The table lists mean nearest-neighbour distance, Fermi velocity and density of states near the Fermi level for 12 elemental crystals, calculated with PBE+SOC in VASP.

\begin{tabular}{lrrrr}
\hline
crystal & structure & mean nearest-neighbour distance (Å) & mean Fermi velocity (×10⁵ m/s) & DOS within 0.2 eV of the Fermi level (states/eV per atom) \\
\hline
Bi & Pm-3m & 3.303 & 11.526 & 0.616 \\
Na & hcp & 3.715 & 10.320 & 0.464 \\
Mo & bcc & 2.740 & 7.753 & 0.632 \\
W & bcc & 2.762 & 7.667 & 0.434 \\
Ru & hcp & 2.652 & 6.272 & 0.838 \\
Ta & bcc & 2.874 & 5.710 & 1.406 \\
Nb & bcc & 2.876 & 5.405 & 1.569 \\
Tc & hcp & 2.706 & 4.901 & 0.995 \\
Ti & bcc & 2.816 & 2.966 & 2.316 \\
Lu & hcp & 3.395 & 2.823 & 1.729 \\
Ti & hcp & 2.877 & 2.676 & 1.100 \\
Y & hcp & 3.535 & 2.578 & 1.982 \\
\hline
\end{tabular}

The density of states near the Fermi level is highest for Ti (bcc) (2.316 states/eV per atom) and lowest for W (0.434 states/eV per atom). Where the density of states near the Fermi level is higher, the Fermi velocity is mostly lower. The tendency does not hold in every case. Compare Bi and W: the former has the higher density of states near the Fermi level (0.616 states/eV per atom against 0.434 states/eV per atom), but its Fermi velocity is higher (11.526 ×10⁵ m/s against 7.667 ×10⁵ m/s).